## Computed band gaps of crystals that contain nitrogen

We calculated the band gaps of 17 crystals that contain nitrogen with GLLB-SC. The runs were done in GPAW 26.7.0. The table below collects the results. Structural relaxation preceded these calculations and used r2SCAN. The calculations do not produce the mean atomic mass. We obtain it from the formula of each crystal.

| crystal | mean atomic mass (u) | band gap (eV) |
|---|---|---|
| AlB2N3 (Imm2) | 15.1 | 5.41 |
| YScIn2N4 (P3m1) | 52.4 | 1.85 |
| Mg2SiSnN4 (C2) | 31.4 | 4.09 |
| AlBN2 (Pca2_1) | 16.5 | 7.53 |
| AlN (P4_2/mnm) | 20.5 | 6.21 |
| YGaIn2N4 (Pm) | 55.5 | 1.67 |
| BaCSNCl (P2_1/m) | 46.2 | 6.43 |
| GaBN2 (P-4m2) | 27.1 | 5.13 |
| Si3Ge3N8 (P-6) | 29.6 | 5.18 |
| HfZnN2 (P3m1) | 68.0 | 3.95 |
| GaAl3N4 (P-43m) | 25.8 | 5.48 |
| Sc5GaN6 (Amm2) | 31.5 | 2.32 |
| Mg2SiGeN4 (Pc) | 25.7 | 5.79 |
| Zr3Ge3N8 (C2) | 43.1 | 3.41 |
| MgSiGeSnN4 (Pm) | 37.5 | 2.49 |
| YCN (C2/m) | 38.3 | 1.70 |
| Mg2HgC3N6 (C2/m) | 30.8 | 2.75 |

Among these crystals, the band gap is largest for AlBN2 (7.53 eV). It is smallest for YGaIn2N4 (1.67 eV). We observe an inverse trend between the mean atomic mass and the band gap. Exceptions may occur. Compare BaCSNCl with GaBN2. The mean atomic mass is higher for BaCSNCl (46.2 u against 27.1 u). The band gap is larger for BaCSNCl (6.43 eV against 5.13 eV). HfZnN2 and YCN form one more exception. The higher mean atomic mass belongs to HfZnN2 (68.0 u, compared with 38.3 u for YCN). The band gap of HfZnN2, at 3.95 eV, is larger than the 1.70 eV found for YCN. For the 3 crystals that contain yttrium, the band gap averages 1.74 eV. For the others, it averages 4.73 eV.